### Effective electron mass and minimum direct gap for a set of crystals that contain scandium

VASP calculations at the mBJ level gave the effective electron mass and minimum direct gap of 8 crystals that contain scandium shown in the table. All structures used here had previously been relaxed with HSE06. The mean atomic mass given in the table is obtained from the formula, not from the calculations.

```
crystal    structure  electron mass (mₑ)  mean atomic mass (u)  minimum direct gap (eV)
LiScO2          R-3m                1.74                  21.0                      6.2
LuScTa2O8      I-4m2                1.56                  59.2                      5.0
LaY2Sc3O9         Cm                1.44                  39.7                      4.6
LuScNb2O8      I-4m2                1.26                  44.5                      4.5
LuScAs2O8      I-4m2                0.89                  41.5                      5.2
ScAuO2          R-3m                0.69                  68.5                      2.6
Sc2AlInN4       P4mm                0.41                  36.0                      1.4
YSc2InN4        P4mm                0.41                  43.7                      1.4
```

Crystals with a larger effective electron mass mostly also have a larger minimum direct gap. The trend is broken by LaY2Sc3O9 and LuScAs2O8. With 1.44 mₑ, LaY2Sc3O9 has a larger effective electron mass than LuScAs2O8 with 0.89 mₑ, but the minimum direct gap of LaY2Sc3O9 (4.6 eV) is smaller than that of LuScAs2O8 (5.2 eV).